**Work function, mean nearest-neighbour distance and surface energy for a set of films that contain antimony**

Using VASP with PBEsol, we calculated the work function, mean nearest-neighbour distance and surface energy of 11 films that contain antimony. The results are tabulated here.

| crystal | crystal structure | film | work function (eV) | mean nearest-neighbour distance (Å) | surface energy (J/m²) |
|---|---|---|---|---|---|
| PdSb2(001) | C2/c | 12.0 Å | 4.53 | 2.641 | 0.792 |
| InAuSb2(11-20) | P3m1 | 4.3 Å | 4.84 | 2.662 | 0.398 |
| NiSb2(010) | Pnnm | 15.7 Å | 4.51 | 2.492 | 0.981 |
| NbSbF(11-20) | R3m | 7.6 Å | 4.83 | 2.341 | 0.442 |
| Al2CdSnSb4(010) | Cm | 6.7 Å | 4.91 | 2.698 | 0.524 |
| ZnSnSb2(001) | P-4m2 | 14.1 Å | 4.60 | 2.870 | 0.217 |
| CoNiSbI(11-20) | P3m1 | 7.8 Å | 4.40 | 2.477 | 0.646 |
| ZrGeSb(100) | P4/nmm | 3.8 Å | 4.13 | 2.733 | 1.364 |
| InSb(100) | I-4m2 | 17.4 Å | 4.23 | 2.969 | 0.464 |
| VSbSe4(110) | Imma | 5.2 Å | 4.79 | 2.391 | 0.239 |
| YPtSb(110) | half-Heusler | 13.8 Å | 3.64 | 2.763 | 1.316 |

In general, work function falls as surface energy rises in this set. Compared with ZnSnSb2(001), Al2CdSnSb4(010) has a higher surface energy (0.524 J/m² versus 0.217 J/m²) and yet a larger work function (4.91 eV versus 4.60 eV). A further exception is PdSb2(001): its surface energy of 0.792 J/m² is higher than the 0.464 J/m² of InSb(100), yet its work function of 4.53 eV is larger than that of InSb(100) (4.23 eV). We find the lowest surface energy for ZnSnSb2(001), 0.217 J/m², and the highest for ZrGeSb(100), 1.364 J/m².